## Calculated mean nearest-neighbour distance, electron affinity, minimum direct gap and surface energy of films that contain gallium

The table below lists the mean nearest-neighbour distance, electron affinity, minimum direct gap and surface energy of 13 films that contain gallium, calculated with r2SCAN in the unnamed plane-wave code.

```
crystal             crystal structure    film  mean nearest-neighbour distance (Å)  electron affinity (eV)  minimum direct gap (eV)  surface energy (J/m²)
SrAlGaS4(100)                  P4/nbm  11.0 Å                                 2.38                   3.378                     3.34                   0.30
Ga2BiSb(11-20)                    R3m  11.2 Å                                 2.67                   4.080                     0.32                   0.47
GaSb(11-20)                  wurtzite  12.8 Å                                 2.63                   3.873                     1.17                   0.49
Al2Ga2InSb5(11-20)                R3m   8.8 Å                                 2.67                   3.928                     1.35                   0.53
AlGaInAs3(10-10)               P6_3mc   7.1 Å                                 2.46                   3.866                     1.27                   0.57
Ga6Sb2AsP3(100)                    C2  12.3 Å                                 2.41                   3.995                     1.11                   0.62
Al2GaInSbAs3(010)                  Cm   6.2 Å                                 2.49                   4.712                     0.73                   0.71
AlGa4P5(100)                     Imm2   3.9 Å                                 2.28                   3.626                     2.31                   0.74
AlGa3As2P2(010)                    Cm   9.8 Å                                 2.37                   4.288                     1.57                   0.84
GaP(110)                  zinc blende   9.7 Å                                 2.34                   4.309                     1.93                   0.92
GaAlP2(010)                    Pmc2_1  20.0 Å                                 2.34                   3.691                     1.94                   0.94
GaInO3(0001)                      R-3  14.1 Å                                 1.98                   3.892                     2.35                   1.34
Al5GaN6(10-10)                   P31m   9.4 Å                                 1.84                   2.642                     3.36                   2.50
```

- By and large, minimum direct gap decreases as electron affinity increases across these crystals.
- Compare GaP(110) with GaSb(11-20). The electron affinity of GaP(110) is larger (4.309 eV against 3.873 eV), yet its minimum direct gap (1.93 eV) is larger than that of GaSb(11-20) (1.17 eV).
- Splitting the table, the 4 crystals that contain arsenic average 4.215 eV in electron affinity, while the remaining ones average 3.713 eV.
- At the top of the electron affinity range sits Al2GaInSbAs3(010) with 4.712 eV. At the bottom is Al5GaN6(10-10) with 2.642 eV.